## Table: defect formation energy and density of states near the Fermi level, point defects in crystals that contain rhenium

The table lists defect formation energy and density of states near the Fermi level for 15 point defects in crystals that contain rhenium, all calculated with PBEsol in VASP 6.6.1.

| crystal | crystal structure | defect | defect formation energy (eV) | DOS within 0.4 eV of the Fermi level (states/eV per atom) |
|---|---|---|---|---|
| ReB2 | P6_3/mmc | B-on-Re antisite, cell of 54 atoms | 6.48 | 0.2 |
| Ti2ReB2 | P4/mbm | B interstitial, cell of 31 atoms | 2.46 | 0.3 |
| ReTcO6 | P4/mmm | O vacancy (next to 2 Re), cell of 31 atoms | 3.62 | 0.3 |
| Re2C | P6_3/mmc | O interstitial, cell of 25 atoms | 3.06 | 0.4 |
| NbReSi | P-62m | Si vacancy (6-fold site), cell of 26 atoms | 1.70 | 0.4 |
| ReO3 | ReO3 type | Re vacancy, cell of 31 atoms | 12.15 | 0.4 |
| Be4GaRe | F-43m | H interstitial, cell of 25 atoms | 0.34 | 0.4 |
| Re3As2S3 | P-62m | As-on-Re antisite, cell of 24 atoms | 0.10 | 0.6 |
| PtRuRe2Si2 | Pmn2_1 | Si vacancy (next to 3 Pt, 5 Re and 1 Ru), cell of 23 atoms | 2.74 | 0.6 |
| Hf9Re4O3 | P6_3/mmc | Hf-on-Re antisite (next to 6 Hf and 6 Re), cell of 32 atoms | 0.33 | 0.6 |
| Ti5Re24 | I-43m | Ti vacancy (next to 15 Re and 1 Ti), cell of 28 atoms | 2.61 | 0.8 |
| IrRe3 | I4/mmm | Ir-on-Re antisite (site 1 of 2), cell of 32 atoms | 0.21 | 0.8 |
| Re | hcp | Re vacancy, cell of 35 atoms | 3.75 | 0.9 |
| Ru3Re | P6_3/mmc | Re vacancy, cell of 23 atoms | 3.80 | 0.9 |
| LuAlNiRe | F-43m | Al vacancy, cell of 31 atoms | 4.81 | 0.9 |

In this table the defect formation energy and the density of states near the Fermi level show no clear relation. Range of defect formation energy: from 0.10 eV for the As-on-Re antisite in Re3As2S3 up to 12.15 eV for the Re vacancy in ReO3.